## Computed formation energy, mean nearest-neighbour distance and density, crystals that contain lanthanum

The table gives formation energy, mean nearest-neighbour distance and density for 9 crystals that contain lanthanum, calculated with PET-OMat-S in UPET 0.3.1. Mean atomic mass is not a calculated result. It follows from the formula.

```
crystal,formation energy (eV/atom),mean atomic mass (u),mean nearest-neighbour distance (Å),density (g/cm³)
LaSbTe (P4/nmm),-1.29,129.4,3.212,6.84
LaYRh2As2 (Imm2),-1.09,97.2,2.663,7.58
LaPt2 (cubic Laves),-1.08,176.4,2.939,14.47
La5Pb3Br (P6_3/mcm),-0.88,155.1,3.294,7.90
La2BeSb2Te (P-6m2),-0.62,109.7,2.768,4.67
LaGa (Cmcm),-0.59,104.3,2.936,6.18
NaLaPt10 (P6/mmm),-0.47,176.1,2.763,15.65
LaCrGe3 (P6_3/mmc),-0.45,81.8,2.633,7.04
La2CoNi (R3m),-0.19,98.9,2.663,6.36
```

The mean nearest-neighbour distance and the mean atomic mass broadly rise together in this table. One exception: LaSbTe has a larger mean nearest-neighbour distance than NaLaPt10, 3.212 Å against 2.763 Å, but a lower mean atomic mass, 129.4 u against 176.1 u. For La2BeSb2Te and NaLaPt10 the mean nearest-neighbour distance is nearly equal, 2.768 Å against 2.763 Å, whilst the mean atomic mass is 109.7 u against 176.1 u. The mean nearest-neighbour distance ranges from 2.633 Å for LaCrGe3 to 3.294 Å for La5Pb3Br.